Below you will find 6 crystals of three elements. Their band gaps were calculated with LDA, and PySCF was the program used. For the geometry, the structures were taken as relaxed earlier with HSE06+D3. The mean atomic mass in the table is not a calculated result. It follows directly from the chemical formula.

| crystal | structure | band gap (eV) | mean atomic mass (u) |
|---|---|---|---|
| Mo4Se7S | R3m | 0.90 | 80.72 |
| ZrSeS | P2/m | 0.34 | 67.42 |
| Bi4P2Se3 | P-3m1 | 0.34 | 126.09 |
| Bi4Sb2Se3 | P-3m1 | 0.32 | 146.26 |
| Bi4As2Se3 | P-3m1 | 0.31 | 135.85 |
| Bi2Te2Se | R-3m | 0.19 | 150.43 |

One trend stands out: when the band gap is larger, the mean atomic mass is in most cases lower. Looking closely, Mo4Se7S and ZrSeS do not fit the pattern. The band gap is 0.90 eV for Mo4Se7S and 0.34 eV for ZrSeS, while the mean atomic mass is 80.72 u for Mo4Se7S and 67.42 u for ZrSeS, so the mean atomic mass of Mo4Se7S is higher.